The table below lists the elastic constant C12, volume per atom and elastic constant C13 of 10 crystals of space group P4/mmm that contain tungsten, all calculated with PET-OMAD-S in UPET 0.3.1.

```
crystal    C12 (GPa)  volume per atom (Å³)  C13 (GPa)
Hf2W2PbS6      39.81                  19.1      55.01
CaHf2W2S6      38.98                  18.9      53.73
Ta2PtW        161.68                  16.4     225.93
TiAlW2        187.17                  15.4     120.26
Ti2PtW        136.02                  15.2     159.72
NbAl6W        178.24                  15.2      60.47
ZnPdW6        253.32                  15.1     273.24
Ti5Ru4W       128.86                  14.4     120.26
W2SiC         308.97                  12.9     139.28
HfWC2         245.30                  11.1     133.86
```

The volume per atom spans a range from 11.1 Å³ for HfWC2 up to 19.1 Å³ for Hf2W2PbS6. On the whole, the volume per atom is smaller where the elastic constant C12 is higher. This is a tendency, not a strict law. Compare TiAlW2 with Ti5Ru4W. The elastic constant C12 is 187.17 GPa for TiAlW2 and 128.86 GPa for Ti5Ru4W, so that of TiAlW2 is higher. Even so, the volume per atom of TiAlW2, 15.4 Å³, is larger than that of Ti5Ru4W, 14.4 Å³.